Here are 10 point defects in crystals that contain tantalum, each with its maximum shift of a host atom, defect formation energy and density of states near the Fermi level. None of these numbers is measured. They come from r2SCAN+D3(BJ) calculations that I ran in VASP.

| crystal | crystal structure | defect | max. shift of a host atom (Å) | defect formation energy (eV) | DOS within 0.4 eV of the Fermi level (states/eV per atom) |
|---|---|---|---|---|---|
| TaWMo2S8 | P3m1 | Ta-on-Mo antisite (site 1 of 2), cell of 36 atoms | 0.031 | −0.61 | 0.3 |
| HfTaTe4 | P-3m1 | Ta vacancy, cell of 23 atoms | 0.088 | 1.72 | 0.4 |
| TaNbPdS6 | Cm | H interstitial, cell of 28 atoms | 0.090 | 0.10 | 0.2 |
| Ta2WMoS8 | Pmm2 | Ta vacancy (site 1 of 2), cell of 23 atoms | 0.100 | 6.62 | 0.4 |
| HfTaSe4 | P-3m1 | Ta vacancy, cell of 23 atoms | 0.107 | 3.23 | 0.3 |
| Ta2Se | P4/nmm | Ta vacancy (8-fold site), cell of 23 atoms | 0.119 | 1.03 | 0.4 |
| TaMoSe4 | P-6m2 | Ta interstitial, cell of 25 atoms | 0.199 | 1.54 | 0.3 |
| TaWS4 | P-6m2 | S vacancy (next to 3 Ta), cell of 23 atoms | 0.357 | 3.03 | 0.2 |
| TaSnSe4 | P2/m | Ta vacancy, cell of 23 atoms | 0.782 | 4.04 | 0.3 |
| TaWSeS3 | P3m1 | Ta interstitial, cell of 25 atoms | 3.057 | −0.79 | 0.3 |

I looked for a link between the maximum shift of a host atom and the density of states near the Fermi level in these crystals and did not find a clear one. The Ta interstitial in TaWSeS3 has the largest maximum shift of a host atom here (3.057 Å), while the Ta-on-Mo antisite in TaWMo2S8 sits at the other end with 0.031 Å. The defects are neutral, and their energies are for atoms exchanged with the pure elements.